### Values of formation energy, band gap and minimum optical phonon frequency in a set of crystals that contain aluminium

All entries in the table come from LDA calculations in CP2K 2026.2 and give the formation energy, band gap and minimum optical phonon frequency of 18 crystals that contain aluminium.

```
crystal	structure	formation energy (eV/atom)	band gap (eV)	min. optical phonon at Γ (cm⁻¹)
LaAl6	Pm-3m	0.5936	0.00	-103.3
AlIn3Sb3N	R3m	-0.0321	0.00	38.4
AlGa4Sb5	Imm2	-0.1588	0.39	46.6
Al3Sb2As	P3m1	-0.2621	0.55	48.2
AlIn2AsN2	P3m1	-0.2687	0.00	28.4
Al3BAs2P2	Pmm2	-0.3116	0.58	75.3
Al2Ga2SbP3	Pm	-0.4097	0.49	64.3
Al2GaInP4	P-4m2	-0.4672	1.46	67.9
YAl3	Cu3Au type	-0.4878	0.00	179.1
Al3As2P	P3m1	-0.5380	1.34	68.3
Al7AsP6	R3m	-0.6142	1.18	51.8
InAlN2	R-3m	-0.6916	1.84	187.9
AlGaAg2S4	I-4	-0.7469	1.30	35.5
Al3P2N	Imm2	-0.8530	0.24	141.7
Sc2AlN3	P-3m1	-2.0999	0.20	190.8
Al2CdSnO6	P-3m1	-2.2372	0.00	69.5
AlInO3	R3c	-2.5554	2.45	148.8
Al2O3	R3m	-3.2817	4.40	232.3
```

Of all entries, Al2O3 has the highest minimum optical phonon frequency, at 232.3 cm⁻¹, and LaAl6 the lowest minimum optical phonon frequency, at -103.3 cm⁻¹. Crystals with a higher formation energy tend to have a lower minimum optical phonon frequency. The trend does not hold for Al3BAs2P2 and AlGaAg2S4, among others: Al3BAs2P2 has the higher formation energy of the two (-0.3116 eV/atom against -0.7469 eV/atom) but a higher minimum optical phonon frequency (75.3 cm⁻¹ against 35.5 cm⁻¹). Grouping the crystals by whether they contain oxygen gives a mean minimum optical phonon frequency of 150.2 cm⁻¹ for the 3 that do and 74.7 cm⁻¹ for the others. Imaginary frequencies appear in the table with a negative sign. A structure with such a mode is not stable in the form computed.